The table below lists the density, formation energy and volume per atom of 14 crystals of space group P3m1, calculated with PBEsol in VASP 6.6.1. Unlike the other columns, the mean atomic mass comes straight from the formula and not from the calculations.

| crystal | mean atomic mass (u) | density (g/cm³) | formation energy (eV/atom) | volume per atom (Å³) |
|---|---|---|---|---|
| AuBiSe2 | 141.0 | 8.17 | 0.0170 | 28.647 |
| InBiS | 118.6 | 8.01 | −0.1826 | 24.580 |
| SiGePb | 102.6 | 6.30 | 0.3234 | 27.042 |
| Hf3Nb3C4 | 86.2 | 10.28 | −0.6067 | 13.931 |
| Cd8Se3S5 | 81.0 | 5.15 | −0.5902 | 26.109 |
| Al4In2Sb5N | 80.0 | 4.81 | 0.0392 | 27.614 |
| Cu2AuCl3 | 71.7 | 6.02 | −0.2245 | 19.803 |
| Cu7HgTe2S6 | 68.3 | 5.87 | −0.1269 | 19.322 |
| CdCuS2 | 60.0 | 4.87 | −0.3221 | 20.482 |
| Fe2Co5Cu3 | 59.7 | 9.21 | 0.0692 | 10.768 |
| Cu8Se3S5 | 56.6 | 5.25 | −0.1669 | 17.905 |
| Co3Ni5Si2Ge2 | 56.0 | 8.54 | −0.4095 | 10.886 |
| Si14GeC | 29.9 | 2.62 | 0.1440 | 18.948 |
| ZrSi4C5 | 26.4 | 3.83 | −0.1100 | 11.424 |

Of all crystals in the table, AuBiSe2 has the largest volume per atom (28.647 Å³), and Fe2Co5Cu3 has the smallest volume per atom (10.768 Å³). On the whole, the mean atomic mass rises with the volume per atom: where the volume per atom is larger, the mean atomic mass is mostly higher too. Not every pair fits. Take CdCuS2 (volume per atom 20.482 Å³, mean atomic mass 60.0 u) and Hf3Nb3C4 (volume per atom 13.931 Å³, mean atomic mass 86.2 u): CdCuS2 has the larger volume per atom, yet its mean atomic mass is lower. Averaged over the 3 crystals that contain carbon, the volume per atom comes to 14.768 Å³. The other crystals average 21.196 Å³.